Calculated minimum direct gaps for crystals that contain boron

Calculated values of minimum direct gaps for 12 crystals that contain boron follow. Method: HSEsol, program: VASP. The calculations used structures previously relaxed with PBE. Mean atomic mass needs no calculation. The formula fixes it.

```
crystal     structure  mean atomic mass (u)  minimum direct gap (eV)
BN        zinc blende                    12                   10.494
BN           wurtzite                    12                    9.840
YScB2O6           R-3                    25                    6.514
AlB2N3           Imm2                    15                    4.556
BSbO4          P3_121                    33                    4.066
BSbO4          P6_422                    33                    3.858
GaInB2N4        P-42m                    33                    3.036
B2PN              R3m                    17                    2.273
AlB2P3           P3m1                    24                    2.224
AlBP2           P-4m2                    25                    1.455
GaBP2           P-4m2                    36                    1.434
InBP2           P-4m2                    47                    1.133
```

Where the minimum direct gap is larger, the mean atomic mass is usually lower. Compare BSbO4 (P3_121) with AlB2P3: minimum direct gap 4.066 eV and 2.224 eV, mean atomic mass 33 u and 24 u. Here the larger minimum direct gap comes with the higher mean atomic mass. YScB2O6 and B2PN also go against the tendency. The minimum direct gap of YScB2O6 is larger, 6.514 eV compared with 2.273 eV, while the mean atomic mass of YScB2O6 is higher, 25 u compared with 17 u for B2PN.